For 8 crystals that contain sulfur we calculated the mean nearest-neighbour distance, band gap and density with r2SCAN+D3(BJ)-ATM in the unnamed code, and the table collects the results. Keep in mind that the mean atomic mass comes from the formula, not from the calculations.

```
crystal,mean atomic mass (u),mean nearest-neighbour distance (Å),band gap (eV),density (g/cm³)
TiS2 (I4_1/amd),37,2.38,0.0,3.164
HfVS4 (P-3m1),60,2.46,0.0,4.924
TiVS4 (P-3m1),38,2.39,0.0,3.413
VSnS4 (P-3m1),50,2.47,0.0,4.010
ZrVS4 (P-3m1),45,2.47,0.0,3.698
H3C4S2NO (P-1),13,1.29,1.3,1.776
CdS (wurtzite),72,2.53,1.7,4.779
SiS2 (P3_221),31,2.14,2.8,2.405
```

In general, a higher mean atomic mass comes with a larger mean nearest-neighbour distance in this table, with some exceptions. One pair that breaks the pattern is HfVS4 and ZrVS4. The mean atomic mass of HfVS4 is 60 u and that of ZrVS4 is 45 u, yet the mean nearest-neighbour distance of HfVS4, 2.46 Å, is smaller than the 2.47 Å of ZrVS4. If you scan the mean nearest-neighbour distance column, the top value belongs to CdS with 2.53 Å and the bottom value to H3C4S2NO with 1.29 Å. Going down a group doesn't give a clean trend this time: TiVS4 2.39 Å, ZrVS4 2.47 Å, HfVS4 2.46 Å. The mean nearest-neighbour distance goes up at some steps and down at others.